## Computed density of states near the Fermi level and substitution energy for a set of lead-doped crystals

Calculations with PBEsol in CP2K provide the density of states near the Fermi level and substitution energy of 10 lead-doped crystals, which are set out in the table below.

| crystal | crystal structure | defect | DOS within 0.4 eV of the Fermi level (states/eV per atom) | substitution energy (eV) |
|---|---|---|---|---|
| MgSc2Ga2 | P4/mbm | Pb-doped, cell of 30 atoms | 0.635 | 0.021 |
| Cr2WP3 | P-6m2 | Pb-doped, cell of 24 atoms | 0.615 | 6.750 |
| InNi3Sn2 | P6/mmm | Pb-doped, cell of 36 atoms | 0.491 | 0.887 |
| AlNi2AuSb2 | R3m | Pb-doped, cell of 24 atoms | 0.436 | 0.845 |
| Al7Cu | P2/m | Pb-doped, cell of 32 atoms | 0.389 | 1.657 |
| TiNbInC | P-6m2 | Pb-doped, cell of 32 atoms | 0.389 | 0.858 |
| Na3Sn | I4/mmm | Pb-doped, cell of 32 atoms | 0.349 | 0.036 |
| CaSb2 | Cmcm | Pb-doped, cell of 24 atoms | 0.319 | 0.325 |
| ScTaC2 | R-3m | Pb-doped, cell of 28 atoms | 0.228 | 8.685 |
| AlBSb2 | R3m | Pb-doped, cell of 28 atoms | 0.189 | 1.637 |

The highest density of states near the Fermi level in the table is found for Pb-doped MgSc2Ga2, namely 0.635 states/eV per atom, and the lowest for Pb-doped AlBSb2, namely 0.189 states/eV per atom. The substitution energy offers little guidance as to the density of states near the Fermi level here, since the two show no clear connection across the table. The 3 crystals that contain antimony have a mean density of states near the Fermi level of 0.315 states/eV per atom, while the remaining ones have a mean of 0.442 states/eV per atom.